**Summary of outward shift of the neighbours and maximum shift of a host atom for point defects in crystals that contain rhenium**

Calculations with PBEsol in VASP 6.6.1 were carried out for 17 point defects in crystals that contain rhenium, and the resulting outward shift of the neighbours and maximum shift of a host atom are collected below.

```
crystal     crystal structure                                                       defect  mean outward shift of neighbours (Å)  max. shift of a host atom (Å)
Re2MoO9                  Cmmm                                 Re vacancy, cell of 23 atoms                                 -0.14                           0.69
Re2W                    P-3m1                                  W vacancy, cell of 23 atoms                                 -0.03                           0.58
KReO4                  I4_1/a                                  O vacancy, cell of 23 atoms                                  0.16                           0.35
Sr2CoReO6                I4/m                                 Sr vacancy, cell of 29 atoms                                  0.03                           0.29
La2ReO5                  P4/n                    O vacancy (site 3 of 4), cell of 31 atoms                                  0.19                           0.20
ReMoS4                      –                          Mo vacancy, sheet, cell of 35 atoms                                 -0.05                           0.17
ReTcO6                 P4/mmm                   O vacancy (next to 2 Re), cell of 31 atoms                                  0.03                           0.16
Li2IrReO6                  R3            Ir-on-Li antisite (site 1 of 2), cell of 40 atoms                                 -0.04                           0.13
Ba2ReWO6                Fm-3m                                  O vacancy, cell of 29 atoms                                 -0.09                           0.13
Re2C                 P6_3/mmc                                 Re vacancy, cell of 23 atoms                                  0.01                           0.11
ReWO6                  P4/mmm                                  W vacancy, cell of 31 atoms                                  0.06                           0.09
AlGaNi4Re2               C2/m                          Re-on-Ga antisite, cell of 32 atoms                                  0.00                           0.09
RuReB4                  P-6m2                    B vacancy (site 1 of 2), cell of 23 atoms                                 -0.06                           0.06
Hf9Re4O3             P6_3/mmc  Hf-on-Re antisite (next to 6 Hf and 6 Re), cell of 32 atoms                                  0.03                           0.04
ReSeS                   F-43m                           S-on-Se antisite, cell of 24 atoms                                 -0.03                           0.04
IrRe3                  I4/mmm            Ir-on-Re antisite (site 1 of 2), cell of 32 atoms                                  0.00                           0.02
Hf2IrRe               Heusler                          Ir-on-Re antisite, cell of 32 atoms                                  0.01                           0.01
```

At the ends of the range of the maximum shift of a host atom stand the Re vacancy in Re2MoO9 (0.69 Å) and the Ir-on-Re antisite in Hf2IrRe (0.01 Å). No consistent tendency linking the outward shift of the neighbours to the maximum shift of a host atom is observed in the table.